**Computed band gap, mean nearest-neighbour distance and density for a set of crystals of space group C2/c**

For each of 12 crystals of space group C2/c, the band gap, mean nearest-neighbour distance and density were calculated using PBE as implemented in SIESTA, and the results are collected in the following table.

```
crystal  band gap (eV)  mean nearest-neighbour distance (Å)  density (g/cm³)
NaVO3            3.175                               1.8333            2.769
Ga2O3            2.221                               1.8922            4.608
VAg3O4           0.861                               1.9349            6.086
Nb2O2F3          0.000                               2.0292            4.958
Mo2F5            0.680                               2.0762            4.181
Li2ZrO3          3.835                               2.0939            4.061
CaCoCl5          0.000                               2.3361            2.904
CaNiCl5          0.000                               2.3403            2.946
Ni5Ge3           0.000                               2.4044            8.376
CaVCl5           0.000                               2.4252            2.579
AuPt3            0.000                               2.7979           20.012
Na3Bi2           0.000                               3.2443            5.147
```

In most cases, a crystal whose band gap is larger has a mean nearest-neighbour distance that is smaller. Li2ZrO3 and VAg3O4 provide a counterexample. The band gap of Li2ZrO3 is larger (3.835 eV against 0.861 eV), but the mean nearest-neighbour distance of Li2ZrO3 is larger (2.0939 Å against 1.9349 Å). The mean nearest-neighbour distance ranges from 1.8333 Å for NaVO3 to 3.2443 Å for Na3Bi2.